FLEUR MaX-R8.1 calculations at the LDA (VWN) level gave the band gaps of 11 crystals that contain germanium shown in the table. Structural relaxation had been carried out beforehand with rev-vdW-DF2. Unlike the other columns, the mean atomic mass is not calculated but taken from the formula.

```json
[
  {"crystal": "Mn2Ge2TeSe3", "structure": "Pm", "band gap (eV)": 0.00, "mean atomic mass (u)": 77.5},
  {"crystal": "Ge2SeS3", "structure": "P3m1", "band gap (eV)": 0.00, "mean atomic mass (u)": 53.4},
  {"crystal": "GeS", "structure": "zinc blende", "band gap (eV)": 0.00, "mean atomic mass (u)": 52.3},
  {"crystal": "GeSe2", "structure": "CdI2 type", "band gap (eV)": 0.00, "mean atomic mass (u)": 76.9},
  {"crystal": "Au2Ge2Te5", "structure": "P-3m1", "band gap (eV)": 0.00, "mean atomic mass (u)": 130.8},
  {"crystal": "GeTe", "structure": "Cmcm", "band gap (eV)": 0.35, "mean atomic mass (u)": 100.1},
  {"crystal": "GeTe", "structure": "Pnma", "band gap (eV)": 0.45, "mean atomic mass (u)": 100.1},
  {"crystal": "YGe2SbTe5", "structure": "P3m1", "band gap (eV)": 0.51, "mean atomic mass (u)": 110.4},
  {"crystal": "Ge8Se7S", "structure": "Cm", "band gap (eV)": 0.67, "mean atomic mass (u)": 72.9},
  {"crystal": "Ge2SeS", "structure": "Pmc2_1", "band gap (eV)": 0.84, "mean atomic mass (u)": 64.1},
  {"crystal": "GeC", "structure": "P-6m2", "band gap (eV)": 1.32, "mean atomic mass (u)": 42.3}
]
```

No clear relation between the band gap and the mean atomic mass can be seen in this table.